**Formation energy and lattice parameter b calculated for crystals of space group F222**

The table below lists the formation energy and lattice parameter b of 13 crystals of space group F222. All values were calculated with PBEsol in Quantum ESPRESSO 7.5.

| crystal | formation energy (eV/atom) | b (Å) |
|---|---|---|
| HfCoNiSi2 | -0.804 | 9.6214 |
| ScVAl2Sb2 | -0.207 | 9.0488 |
| HfVAl2Sb2 | -0.177 | 9.0175 |
| ZrTiSi2Ge2 | -0.582 | 8.5774 |
| HfTiSi2Ge2 | -0.548 | 8.5424 |
| SnPb | 0.059 | 8.4505 |
| TiWSi2Ge2 | -0.348 | 8.3732 |
| CuAuHg2Si2 | 0.228 | 8.3293 |
| TiNbSi4 | -0.668 | 8.2560 |
| Cd2CuAuSi2 | 0.157 | 8.1804 |
| Mn4ZnCdO8 | -1.593 | 8.1688 |
| TiVSi4 | -0.617 | 8.0397 |
| Mg2CuAuSi2 | -0.038 | 7.9681 |

In this table, lattice parameter b and formation energy are not related in any clear way. A mean lattice parameter b of 9.0604 Å is found for the 3 crystals that contain hafnium, and one of 8.3392 Å for all the others.